**Calculated effective hole mass and effective electron mass of crystals that contain arsenic**

This page collects calculated effective hole mass and effective electron mass for 8 crystals that contain arsenic. The calculations used WC as implemented in FLEUR. Structures come from an earlier relaxation with PBEsol. Unlike the other columns, the mean atomic mass needs no calculation and follows from the formula.

\begin{tabular}{lrrrr}
\hline
crystal & structure & hole mass (mₑ) & electron mass (mₑ) & mean atomic mass (u) \\
\hline
Al5As3P2 & R3m & 0.30 & 0.32 & 42 \\
Al3InAs2P2 & Pmm2 & 0.24 & 0.29 & 51 \\
AlGa2As3 & P3m1 & 0.11 & 0.04 & 65 \\
Ca2AsBr & R-3m & 0.55 & 0.43 & 59 \\
BAs & zinc blende & 0.23 & 0.30 & 43 \\
Al3As2P & P3m1 & 0.27 & 0.31 & 44 \\
CaZn2As2 & P-3m1 & 0.14 & 0.19 & 64 \\
AlIn2AsP2 & P3m1 & 0.13 & 0.06 & 66 \\
\hline
\end{tabular}

The effective electron mass mostly follows the effective hole mass. A crystal whose effective hole mass is larger usually also has a larger effective electron mass. Compare Al3InAs2P2 and BAs: the effective hole mass of Al3InAs2P2 is larger (0.24 mₑ against 0.23 mₑ), while its effective electron mass of 0.29 mₑ is smaller than the 0.30 mₑ of BAs. Ca2AsBr has the largest effective hole mass, at 0.55 mₑ. AlGa2As3 has the smallest, at 0.11 mₑ.